**Films with (110) faces compared by electron affinity, minimum direct gap and ionisation energy**

For 11 films with (110) faces, the table gives electron affinity, minimum direct gap and ionisation energy. Everything in it was computed with HSE06@PBE in GPAW 26.7.0. Structural relaxation was done separately, with r2SCAN, before any of these values were calculated.

\begin{tabular}{lrrrrr}
\hline
crystal & crystal structure & film & electron affinity (eV) & minimum direct gap (eV) & ionisation energy (eV) \\
\hline
GeSnSe2(110) & Cmc2\_1 & 12.5 Å & 3.5 & 1.56 & 5.0 \\
SiGe(110) & zinc blende & 5.9 Å, H-capped & 2.9 & 2.17 & 5.0 \\
CdS(110) & zinc blende & 10.3 Å & 4.2 & 2.42 & 6.6 \\
GaAs(110) & zinc blende & 4.0 Å & 3.4 & 2.48 & 5.6 \\
Al2AsP(110) & Pmn2\_1 & 6.8 Å & 3.5 & 2.63 & 6.0 \\
Li4HN(110) & I4\_1/a & 5.1 Å & 1.5 & 2.67 & 4.1 \\
SnO2(110) & rutile & 6.8 Å & 6.4 & 2.73 & 9.1 \\
ZnSe(110) & zinc blende & 10.0 Å & 3.6 & 2.76 & 6.3 \\
ZnS(110) & zinc blende & 7.6 Å & 3.3 & 3.63 & 6.9 \\
BeS(110) & zinc blende & 20.7 Å & 3.2 & 4.26 & 7.1 \\
Rb2SiF6(110) & Fm-3m & 5.9 Å & 1.2 & 8.63 & 9.8 \\
\hline
\end{tabular}

Of all the crystals listed, Rb2SiF6(110) has the largest minimum direct gap and GeSnSe2(110) the smallest minimum direct gap: 8.63 eV and 1.56 eV, respectively. Broadly, the crystals with a larger minimum direct gap are the ones with a higher ionisation energy, though there are exceptions. Li4HN(110) and CdS(110) go against it. The minimum direct gap of Li4HN(110) is larger than that of CdS(110) (2.67 eV and 2.42 eV), but the ionisation energy of Li4HN(110) is lower: 4.1 eV compared with 6.6 eV. Likewise for ZnS(110) and SnO2(110), the minimum direct gap is larger for ZnS(110) (3.63 eV, compared with 2.73 eV for SnO2(110)), and still the ionisation energy of ZnS(110) is lower (6.9 eV, compared with 9.1 eV). A similar minimum direct gap doesn't mean a similar ionisation energy here. SnO2(110) and ZnSe(110) have 2.73 eV and 2.76 eV, but 9.1 eV and 6.3 eV.